I run PET-OMAD-S calculations in UPET for 9 point defects in crystals that contain gallium, and the table shows the resulting distance to the site's neighbours and change in volume per atom.

```
crystal,crystal structure,defect,mean distance to neighbours (Å),change in volume (%)
AlGaIn2P4,Cm,12.5% C,2.126,-6.335
AlGa3P4,Amm2,"N-doped, cell of 32 atoms",2.048,-3.337
Ga2In3As5,R3m,"Zn-doped, cell of 30 atoms",2.439,-1.689
GaIn2As3,P3m1,"P-doped, cell of 36 atoms",2.540,-0.637
ZrHfGa3Au,R3m,"Zn-doped, cell of 24 atoms",2.582,-0.285
AlGa3Sb2As2,R3m,12.5% Ge,2.441,0.002
AlGa4InSb6,P3m1,"Cd-doped, cell of 36 atoms",2.766,0.865
GaNi,CsCl type,"In-doped, cell of 32 atoms",2.600,1.745
Al3GaS6,R3,16.7% P,2.474,1.950
```

Crystals with a larger distance to the site's neighbours mostly have a larger change in volume per atom as well, though not without exception. Compare P-doped GaIn2As3 with AlGa3Sb2As2 with 12.5% Ge. The distance to the site's neighbours is 2.540 Å for P-doped GaIn2As3 and 2.441 Å for AlGa3Sb2As2 with 12.5% Ge. The change in volume per atom is -0.637 % and 0.002 %. So P-doped GaIn2As3 has the larger distance to the site's neighbours and yet the smaller change in volume per atom. I find the same kind of exception when I compare Zn-doped ZrHfGa3Au with Al3GaS6 with 16.7% P. With 2.582 Å against 2.474 Å, Zn-doped ZrHfGa3Au has the larger distance to the site's neighbours, and still its change in volume per atom is smaller: -0.285 %, where Al3GaS6 with 16.7% P gives 1.950 %.